Here 12 films that contain lanthanum are listed with work function and surface energy. These values were calculated in GPAW 26.7.0 with PBE.

| crystal | crystal structure | film | work function (eV) | surface energy (J/m²) |
|---|---|---|---|---|
| LaCo2Ge2(101) | I4/mmm | 11.4 Å | 4.386 | 1.38 |
| LaIrGe3(100) | I4mm | 8.9 Å | 4.104 | 0.95 |
| LaPt2SiGe(100) | P4/nmm | 4.4 Å | 4.079 | 1.14 |
| LaRuSi3(100) | I4mm | 8.5 Å | 3.969 | 1.25 |
| LaRhSi3(100) | I4mm | 8.6 Å | 3.952 | 1.13 |
| LaCu2Ge2(100) | I4/mmm | 4.2 Å | 3.918 | 1.19 |
| LaIr2As2(110) | P4/nmm | 6.5 Å | 3.871 | 1.01 |
| LaAu2Sn(110) | Heusler | 7.7 Å | 3.787 | 0.72 |
| LaSn3(111) | Cu3Au type | 11.1 Å | 3.625 | 0.47 |
| LaCuSbO(100) | P4/nmm | 8.2 Å | 2.899 | 0.63 |
| LaTiSi2(010) | Pmc2_1 | 18.9 Å | 2.669 | 0.98 |
| SrLaI4(001) | C2/c | 9.3 Å | 2.463 | 0.28 |

Crystals with a larger work function mostly have a higher surface energy as well. The rule has exceptions. The tendency fails for LaIrGe3(100) and LaCu2Ge2(100). The work function is 4.104 eV for LaIrGe3(100) and 3.918 eV for LaCu2Ge2(100). The surface energy is 0.95 J/m² for LaIrGe3(100) and 1.19 J/m² for LaCu2Ge2(100), so that of LaIrGe3(100) is lower.

The comparison of LaAu2Sn(110) with LaTiSi2(010) gives one more exception. The work function is 3.787 eV for LaAu2Sn(110) and 2.669 eV for LaTiSi2(010), so LaAu2Sn(110) has the larger value. The surface energy is 0.72 J/m² for LaAu2Sn(110) and 0.98 J/m² for LaTiSi2(010), which makes it lower for LaAu2Sn(110). The mean surface energy is 1.17 J/m² for crystals that contain germanium. There are 4 of them. The remaining crystals average 0.81 J/m².